**Calculated maximum atomic spin moment and work function of sheets that contain tellurium**

What follows is a table of 7 sheets that contain tellurium together with their maximum atomic spin moment and work function. The values are not measured but calculated, using LDA as implemented in GPAW. The geometries on which these values rest were obtained earlier by relaxation with rev-vdW-DF2.

```json
[
  {"crystal": "CrTe2", "form": "4 layers", "max. spin moment of an atom (μB)": 2.476, "work function (eV)": 5.29},
  {"crystal": "HfCrTe2S2", "form": "single layer", "max. spin moment of an atom (μB)": 2.376, "work function (eV)": 5.43},
  {"crystal": "FeTe", "form": "4 layers", "max. spin moment of an atom (μB)": 1.883, "work function (eV)": 4.41},
  {"crystal": "HfVTe4", "form": "2 layers", "max. spin moment of an atom (μB)": 1.277, "work function (eV)": 5.04},
  {"crystal": "HfVTe2S2", "form": "2 layers", "max. spin moment of an atom (μB)": 1.056, "work function (eV)": 5.30},
  {"crystal": "VTeSe", "form": "2 layers", "max. spin moment of an atom (μB)": 0.749, "work function (eV)": 5.08},
  {"crystal": "VTe2", "form": "turned 180°, Te over V", "max. spin moment of an atom (μB)": 0.744, "work function (eV)": 5.28}
]
```

The largest work function in the table belongs to HfCrTe2S2 and the smallest to FeTe, the two values being 5.43 eV and 4.41 eV. If one sets the work function against the maximum atomic spin moment, no consistent pattern emerges for these crystals.